Young's modulus, mean nearest-neighbour distance, minimum optical phonon frequency and maximum zone-centre phonon frequency without LO shift of crystals of space group Pm: calculated values

The table lists the Young's modulus, mean nearest-neighbour distance, minimum optical phonon frequency and maximum zone-centre phonon frequency without LO shift of 9 crystals of space group Pm, which I calculated with PET-OMat-S in UPET 0.3.1.

| crystal | Young's modulus (GPa) | mean nearest-neighbour distance (Å) | min. optical phonon at Γ (cm⁻¹) | max. phonon at Γ, no LO shift (cm⁻¹) |
|---|---|---|---|---|
| PdRu3Ge4 | 195 | 2.494 | 87.1 | 265 |
| Co6NiPd | 231 | 2.478 | 80.1 | 283 |
| AlGa3SbAs3 | 87 | 2.513 | 46.4 | 340 |
| ZrPt7Si5Ge3 | 110 | 2.497 | 30.3 | 376 |
| CoPd3Pt4Si8 | 161 | 2.398 | 30.7 | 404 |
| HfV3Si4 | 227 | 2.465 | 143.2 | 465 |
| YInN2 | 209 | 2.369 | 92.2 | 545 |
| MnCoNi2B4 | 325 | 1.958 | 186.6 | 771 |
| ZrHfSn2O8 | 54 | 1.999 | 46.7 | 895 |

In general, where the mean nearest-neighbour distance is larger, the maximum zone-centre phonon frequency without LO shift tends to be lower. An exception to this tendency: AlGa3SbAs3 has a mean nearest-neighbour distance of 2.513 Å, above the 2.494 Å of PdRu3Ge4, but its maximum zone-centre phonon frequency without LO shift (340 cm⁻¹) is higher than that of PdRu3Ge4 (265 cm⁻¹). AlGa3SbAs3 has the largest mean nearest-neighbour distance in the table (2.513 Å), and MnCoNi2B4 has the smallest mean nearest-neighbour distance (1.958 Å).

Whether every crystal here can be made is not something these calculations show. Some of them exist only on paper.